Films with (100) faces, with computed ionisation energy, band gap and electron affinity

For 10 films with (100) faces, the ionisation energy, band gap and electron affinity were calculated with PBE+D3, using VASP 6.6.1, and the results are collected in the following table. All structures used here had been relaxed beforehand, with PBE.

| crystal | crystal structure | film | ionisation energy (eV) | band gap (eV) | electron affinity (eV) |
|---|---|---|---|---|---|
| AlGaInAs3(100) | Imm2 | 8.3 Å | 4.98 | 1.041 | 3.94 |
| Si2PbC3(100) | Imm2 | 9.8 Å | 5.03 | 0.195 | 4.84 |
| Al2InAs2P(100) | Imm2 | 8.2 Å | 5.30 | 1.238 | 4.06 |
| GaCuS2(100) | Pmn2_1 | 5.7 Å | 5.34 | 1.004 | 4.34 |
| Al2AsP(100) | P-4m2 | 13.9 Å | 5.43 | 0.901 | 4.53 |
| AlGa2P3(100) | Imm2 | 11.7 Å | 5.46 | 1.247 | 4.22 |
| Na4AgCl5(100) | Immm | 8.0 Å | 5.64 | 2.528 | 3.11 |
| SrI2(100) | Pnma | 12.6 Å | 6.31 | 3.875 | 2.43 |
| Mg2SnO4(100) | Pbam | 10.4 Å | 6.53 | 1.719 | 4.81 |
| SiO2(100) | P4_12_12 | 5.1 Å | 8.55 | 5.564 | 2.98 |

Of the crystals listed, SiO2(100) has the largest band gap (5.564 eV), while Si2PbC3(100) has the smallest band gap (0.195 eV). The ionisation energy and the band gap are seen to rise together in most cases, so that crystals with a higher ionisation energy tend to show a larger band gap. An exception to this is found in Al2AsP(100) and AlGaInAs3(100). The ionisation energy of Al2AsP(100) is higher (5.43 eV against 4.98 eV), yet its band gap is smaller, at 0.901 eV compared with 1.041 eV.